Calculated shear modulus and density of crystals that contain copper

SevenNet calculations at the SevenNet-0 level gave the shear modulus and density of 10 crystals that contain copper shown in the table.

| crystal | shear modulus (GPa) | density (g/cm³) |
|---|---|---|
| Cu2PtRh (C2/m) | 56 | 12.93 |
| NiCu3PtIr (P3m1) | 52 | 13.36 |
| NiCuRu (P3m1) | 48 | 10.04 |
| Al2CuPtRu2 (P4/mmm) | 43 | 10.31 |
| Co2CuAg (R3m) | 34 | 9.26 |
| Mg2GaCuS4 (I-42m) | 24 | 3.06 |
| CdCu2SiO4 (Pmn2_1) | 24 | 5.53 |
| AlCu2Mo (F-43m) | 18 | 7.68 |
| InNiCuSb (P2_1) | 15 | 8.38 |
| CuPTe2 (P-4m2) | 6 | 5.54 |

The highest density in the table is that of NiCu3PtIr, 13.36 g/cm³, and the lowest is that of Mg2GaCuS4, 3.06 g/cm³. The density and the shear modulus tend to increase together: crystals with a higher density mostly have a higher shear modulus. InNiCuSb has a higher density than Mg2GaCuS4 (8.38 g/cm³ against 3.06 g/cm³), but its shear modulus is lower (15 GPa against 24 GPa). Of the crystals in the table, 3 contain platinum. Their mean density is 12.20 g/cm³, while that of the others is 7.07 g/cm³.